### Maximum zone-centre phonon frequency without LO shift, density and lattice parameter a in a set of crystals of the CsCl type

For 6 crystals of the CsCl type, the maximum zone-centre phonon frequency without LO shift, density and lattice parameter a given below were calculated with revTPSS using VASP 6.6.1. Only the mean atomic mass is taken from the formula. The other values are calculated.

```
crystal,"max. phonon at Γ, no LO shift (cm⁻¹)",density (g/cm³),mean atomic mass (u),a (Å)
CoPt,223,16.0,127,2.978
TiBe,498,3.8,28,2.912
AlRu,327,8.0,64,2.982
BeNi,517,6.5,34,2.582
NbMo,263,9.5,94,3.205
BeCo,557,6.7,34,2.567
```

A larger lattice parameter a tends to go with a lower maximum zone-centre phonon frequency without LO shift in this table. The tendency does not hold for AlRu and CoPt. Although AlRu has the larger lattice parameter a, 2.982 Å compared with 2.978 Å, its maximum zone-centre phonon frequency without LO shift of 327 cm⁻¹ is higher than the 223 cm⁻¹ of CoPt.